# Table of minimum direct gap, electron affinity and ionisation energy for films with (10-10) faces

Below are 11 films with (10-10) faces with their minimum direct gap, electron affinity and ionisation energy, each calculated with PBE using VASP.

<table>
<tr><th>crystal</th><th>crystal structure</th><th>film</th><th>minimum direct gap (eV)</th><th>electron affinity (eV)</th><th>ionisation energy (eV)</th></tr>
<tr><td>BaLiBi(10-10)</td><td>P-62m</td><td>14.5 Å</td><td>0.454</td><td>2.179</td><td>2.633</td></tr>
<tr><td>Si(10-10)</td><td>P6_3/mmc</td><td>10.0 Å, H-capped</td><td>0.835</td><td>3.760</td><td>4.595</td></tr>
<tr><td>SiSn(10-10)</td><td>wurtzite</td><td>7.4 Å, H-capped</td><td>1.044</td><td>3.637</td><td>4.639</td></tr>
<tr><td>SiGe(10-10)</td><td>wurtzite</td><td>3.4 Å, H-capped</td><td>1.607</td><td>3.304</td><td>4.910</td></tr>
<tr><td>BP(10-10)</td><td>wurtzite</td><td>8.3 Å</td><td>1.752</td><td>4.431</td><td>5.139</td></tr>
<tr><td>ZnS(10-10)</td><td>P6_3mc</td><td>11.1 Å</td><td>0.947</td><td>4.194</td><td>5.141</td></tr>
<tr><td>ZnHgSe2(10-10)</td><td>P6_3mc</td><td>3.7 Å</td><td>1.062</td><td>4.389</td><td>5.452</td></tr>
<tr><td>Ce2ZrO6(10-10)</td><td>P-3m1</td><td>6.6 Å</td><td>1.885</td><td>3.799</td><td>5.670</td></tr>
<tr><td>ZnSe(10-10)</td><td>wurtzite</td><td>7.0 Å</td><td>1.814</td><td>3.905</td><td>5.719</td></tr>
<tr><td>CsCdBr3(10-10)</td><td>P6_3/mmc</td><td>13.7 Å</td><td>3.052</td><td>2.794</td><td>5.845</td></tr>
<tr><td>SiO2(10-10)</td><td>P3_121</td><td>11.6 Å</td><td>2.380</td><td>5.059</td><td>7.439</td></tr>
</table>

At 7.439 eV, the ionisation energy of SiO2(10-10) is the highest in the table. The lowest ionisation energy belongs to BaLiBi(10-10), with 2.633 eV. As a rule, the ionisation energy is higher where the minimum direct gap is larger, with some exceptions. One exception involves SiGe(10-10) and ZnS(10-10). The minimum direct gap of SiGe(10-10) (1.607 eV) exceeds that of ZnS(10-10) (0.947 eV), while its ionisation energy (4.910 eV) is lower than that of ZnS(10-10) (5.141 eV).